## Computed mean nearest-neighbour distance and formation energy for crystals that contain nitrogen

Using PET-OMat-S as implemented in UPET, we computed the mean nearest-neighbour distance and formation energy of 11 crystals that contain nitrogen. The table below summarizes these values.

```json
[
  {"crystal": "HfTiCN", "structure": "C2/m", "mean nearest-neighbour distance (Å)": 2.1705, "formation energy (eV/atom)": -1.394},
  {"crystal": "Zr2HfTiN4", "structure": "C2/m", "mean nearest-neighbour distance (Å)": 2.2229, "formation energy (eV/atom)": -1.786},
  {"crystal": "Sc2AlInN4", "structure": "R-3m", "mean nearest-neighbour distance (Å)": 2.2100, "formation energy (eV/atom)": -1.144},
  {"crystal": "AlGa3As2N2", "structure": "P3m1", "mean nearest-neighbour distance (Å)": 2.1160, "formation energy (eV/atom)": -0.210},
  {"crystal": "Sc5In2N7", "structure": "I-4m2", "mean nearest-neighbour distance (Å)": 2.1265, "formation energy (eV/atom)": -1.176},
  {"crystal": "HfZnN2", "structure": "I4_1/amd", "mean nearest-neighbour distance (Å)": 2.1906, "formation energy (eV/atom)": -0.984},
  {"crystal": "In6PN5", "structure": "Cm", "mean nearest-neighbour distance (Å)": 2.2141, "formation energy (eV/atom)": 0.062},
  {"crystal": "Ga3InN4", "structure": "P3m1", "mean nearest-neighbour distance (Å)": 1.9848, "formation energy (eV/atom)": -0.324},
  {"crystal": "HfNb2N3", "structure": "P-3m1", "mean nearest-neighbour distance (Å)": 2.2306, "formation energy (eV/atom)": -1.229},
  {"crystal": "TiSiN", "structure": "Pmn2_1", "mean nearest-neighbour distance (Å)": 1.9190, "formation energy (eV/atom)": -0.535},
  {"crystal": "In4Sb2PN", "structure": "Pmm2", "mean nearest-neighbour distance (Å)": 2.5707, "formation energy (eV/atom)": 0.078}
]
```

The formation energy ranges from -1.786 eV/atom for Zr2HfTiN4 up to 0.078 eV/atom for In4Sb2PN. Across these crystals, knowing the mean nearest-neighbour distance says little about the formation energy. The mean nearest-neighbour distance of Sc2AlInN4 (2.2100 Å) is close to that of In6PN5 (2.2141 Å), whereas their formation energy is clearly different (-1.144 eV/atom and 0.062 eV/atom).